## Density and volume per atom of crystals that contain nitrogen

The density and volume per atom given here for 12 crystals that contain nitrogen were obtained by calculation, using PBE as implemented in Quantum ESPRESSO.

| crystal | structure | density (g/cm³) | volume per atom (Å³) |
|---|---|---|---|
| HfMo2N3 | C2/m | 10.68 | 10.687 |
| HfTiBN | R3m | 8.91 | 11.709 |
| MnMo3N4 | P2/m | 8.59 | 9.632 |
| Zr2HfVN4 | P4mm | 8.51 | 11.419 |
| AlAuN2 | R3m | 8.24 | 12.694 |
| Cr3GaN | Pm-3m | 7.11 | 11.196 |
| Zr2VCN2 | P3m1 | 6.74 | 11.220 |
| TiV4CN4 | P3m1 | 5.90 | 8.990 |
| ScV2BrN2 | P-6m2 | 5.36 | 13.150 |
| Sc5Ga2N7 | R-3m | 5.00 | 10.977 |
| Al2GaN3 | Cmc2_1 | 4.16 | 11.025 |
| ScAl3N4 | P-43m | 3.25 | 11.605 |

Comparing the volume per atom with the density across the table, no clear pattern appears. To obtain the density, divide the mean atomic mass, in u, by the volume per atom, in Å³. The factor 1.6605 then turns the result into g/cm³. Volumes calculated with PBE tend to be slightly larger than measured ones. The densities are therefore slightly too low. Not every crystal here is known to be makeable. Calculations like these cannot settle that, and some of the crystals exist only on paper.